# Crystals that contain cadmium: shear modulus, birefringence, elastic constant C12 and elastic constant C11

Using VASP at the PBEsol level, we obtained the shear modulus, birefringence, elastic constant C12 and elastic constant C11 of 11 crystals that contain cadmium, as listed below.

```
crystal                     shear modulus (GPa)  birefringence, extraordinary less ordinary index  C12 (GPa)  C11 (GPa)
AlGaCdS4 (I-4)                            22.78                                           -0.0228         28       61.6
CsCdCl3 (cubic perovskite)                16.31                                            0.0000         21       65.1
Al2CdS4 (spinel)                          34.78                                            0.0000         75      111.2
MgIn4CdO8 (F-43m)                         51.06                                            0.0000        117      189.0
In2CdS4 (spinel)                          22.98                                            0.0000         65       88.2
V2Cd2O7 (Fd-3m)                           90.34                                            0.0000        134      298.3
ZnCdSiGeO6 (R3)                           58.22                                            0.0097        154      356.1
MgBeCdS3 (P3m1)                           19.57                                            0.0132         46       89.5
CdGeO3 (R-3)                              55.20                                            0.0152        145      304.9
Be3CdSeS3 (P3m1)                          40.41                                            0.1085         48      127.6
CdCN2 (I-42d)                             11.94                                            0.4135         38       50.6
```

CdCN2 shows the highest birefringence in the set, 0.4135, and AlGaCdS4 the lowest, -0.0228. For these crystals, knowing the elastic constant C11 gives little indication of the birefringence.